The maximum atomic spin moment and maximum gap near the Fermi level given here for 6 point defects in crystals that contain silicon are calculated values (AM05, Quantum ESPRESSO 7.5). Structural relaxation was carried out beforehand with PBEsol.

```
crystal    crystal structure                                      defect  max. spin moment of an atom (μB)  max. gap near the Fermi level (eV)
TiSiO4                 F-43m                  Bi-doped, cell of 24 atoms                               0.2                               3.034
ZrHfSi2O8                I-4                  Cl-doped, cell of 24 atoms                               0.3                               3.936
SiGe2SnO8               Cmmm                Ge vacancy, cell of 23 atoms                               0.5                               1.916
Al2SiO5                  P-1  Si vacancy (site 1 of 2), cell of 31 atoms                               0.7                               4.618
SiGe5N8                   Pm  Ge vacancy (site 4 of 5), cell of 27 atoms                               0.6                               1.863
Si3N4                   P31c                  Se-doped, cell of 28 atoms                               0.1                               2.065
```

With 4.618 eV, the maximum gap near the Fermi level of the Si vacancy in Al2SiO5 is the largest in the set. With 1.863 eV, that of the Ge vacancy in SiGe5N8 is the smallest. The data give no indication of a systematic dependence of the maximum gap near the Fermi level on the maximum atomic spin moment.